# Comparing crystals that contain ruthenium by c-axis Drude plasma energy and mean nearest-neighbour distance

This page gives calculated c-axis Drude plasma energy and mean nearest-neighbour distance for 6 crystals that contain ruthenium. The calculations were done in GPAW at the PBE level. Keep in mind that the mean atomic mass is worked out from the formula alone.

| crystal | structure | mean atomic mass (u) | c-axis Drude plasma energy (eV) | mean nearest-neighbour distance (Å) |
|---|---|---|---|---|
| IrRu | P4/mmm | 147 | 9.64 | 2.710 |
| IrRu | WC type | 147 | 7.86 | 2.687 |
| RuRe | WC type | 144 | 7.82 | 2.698 |
| PdRu | R-3m | 104 | 7.33 | 2.722 |
| RuMo | R-3m | 99 | 7.31 | 2.752 |
| Ti2AlRu | P4/mmm | 56 | 2.98 | 2.691 |

In terms of c-axis Drude plasma energy, Ti2AlRu sits at the low end with 2.98 eV and IrRu (P4/mmm) at the high end with 9.64 eV. There is a rough trend that the mean atomic mass is higher where the c-axis Drude plasma energy is higher.